## Band gaps across a set of crystals of space group Cm that contain sulfur

For 9 crystals of space group Cm that contain sulfur, the table gives the band gaps obtained from PBE calculations in GPAW 26.7.0. Mean atomic masses in the table follow directly from the formulas and are not results of the calculations.

```
crystal          mean atomic mass (u)  band gap (eV)
Hg6Te5S                         156.1          0.000
Ga4Se2SI                         74.5          0.000
Zn3HgSe2S2                       77.3          0.748
Ge2Sb2Te4S                      103.5          0.000
Cd3Te2S                         104.1          0.271
Zn5CdS6                          52.6          1.759
Sn4Te2SeS5                       80.8          0.000
Zn4Be2Cd3Hg3S12                  66.8          0.792
Sn4TeSeS6                        72.8          0.286
```

In general, a larger band gap goes with a lower mean atomic mass in this table. An exception is Cd3Te2S against Ga4Se2SI: Cd3Te2S has the larger band gap of the two (0.271 eV against 0.000 eV), yet its mean atomic mass of 104.1 u is higher than that of Ga4Se2SI (74.5 u).